## Crystals of space group Pnma that contain iodine and their calculated effective electron mass, lattice parameter c and lattice parameter b

For 7 crystals of space group Pnma that contain iodine, the effective electron mass, lattice parameter c and lattice parameter b given below were obtained from rev-vdW-DF2 calculations performed in VASP 6.6.1.

<table>
<tr><th>crystal</th><th>electron mass (mₑ)</th><th>c (Å)</th><th>b (Å)</th></tr>
<tr><td>PbICl</td><td>0.37</td><td>9.607</td><td>4.6107</td></tr>
<tr><td>AsSI</td><td>0.24</td><td>10.011</td><td>3.8665</td></tr>
<tr><td>SnICl</td><td>0.45</td><td>10.083</td><td>4.3854</td></tr>
<tr><td>SbSI</td><td>0.32</td><td>10.204</td><td>4.0860</td></tr>
<tr><td>GeICl</td><td>0.42</td><td>10.278</td><td>4.0999</td></tr>
<tr><td>BiSI</td><td>0.33</td><td>10.321</td><td>4.1776</td></tr>
<tr><td>SbSeI</td><td>0.26</td><td>10.496</td><td>4.1432</td></tr>
</table>

No clear relation between lattice parameter c and lattice parameter b is apparent in this table.